This exercise uses 7 crystals of space group P-4m2 that contain nitrogen. Their lattice parameter a, minimum optical phonon frequency and maximum zone-centre phonon frequency without LO shift come from calculations with PET-MAD-S 1.6+D3(BJ) in UPET. The mean atomic mass was worked out from the formula. It is not a result of the calculations.

\begin{tabular}{lrrrr}
\hline
crystal & a (Å) & min. optical phonon at Γ (cm⁻¹) & max. phonon at Γ, no LO shift (cm⁻¹) & mean atomic mass (u) \\
\hline
Ba2Hf2N3F3 & 4.210 & 79.5 & 859.57 & 73.07 \\
AlBN2 & 2.785 & 448.3 & 969.23 & 16.45 \\
GaBN2 & 2.811 & 345.7 & 961.35 & 27.14 \\
B2PN & 2.880 & 278.8 & 1006.41 & 16.65 \\
Ba2Zr2N3F3 & 4.236 & 15.5 & 822.00 & 55.61 \\
GaAlN2 & 3.127 & 263.9 & 703.96 & 31.18 \\
ScAlN2 & 3.248 & 285.2 & 688.16 & 24.99 \\
\hline
\end{tabular}

As a rule, the lattice parameter a is smaller in the crystals whose minimum optical phonon frequency is higher. The rule is not strict. Not every pair follows the trend. Take ScAlN2 and B2PN, with a minimum optical phonon frequency of 285.2 cm⁻¹ and 278.8 cm⁻¹. The lattice parameter a values are 3.248 Å and 2.880 Å. So the lattice parameter a of ScAlN2 is larger, against the trend.